## Work function and mean nearest-neighbour distance across films with (11-20) faces

Below are 10 films with (11-20) faces with their work function and mean nearest-neighbour distance, each calculated with PBEsol using Quantum ESPRESSO.

```
crystal            crystal structure                    film  work function (eV)  mean nearest-neighbour distance (Å)
InBi(11-20)                        –  9 Å, In at the surface               4.038                               3.0797
SrAl2(11-20)                  P6/mmm                   9.3 Å               3.699                               2.8865
Ba2SrSi6(11-20)                P-3m1                   6.0 Å               3.473                               2.7159
La2CuAgSi2(11-20)              P-6m2                   6.4 Å               3.689                               2.6092
PtRu(11-20)                  WC type                   6.8 Å               5.115                               2.5750
NiCuRu2(11-20)                  R-3m                   7.8 Å               4.609                               2.4736
FeCu(11-20)                     R-3m                   7.4 Å               4.269                               2.4061
Ni2Ge(11-20)                P6_3/mmc                   6.0 Å               4.904                               2.3834
ZrHf2CN(11-20)                   R3m                   9.7 Å               3.459                               2.1493
Si2GeC(11-20)                   P3m1                   8.5 Å               4.380                               2.0030
```

Mean nearest-neighbour distance and work function show no clear relation in this table. The largest work function belongs to PtRu(11-20), the smallest to ZrHf2CN(11-20). The work function of La2CuAgSi2(11-20) is 3.689 eV, that of PtRu(11-20) 5.115 eV, although their mean nearest-neighbour distance is nearly the same (2.6092 Å against 2.5750 Å).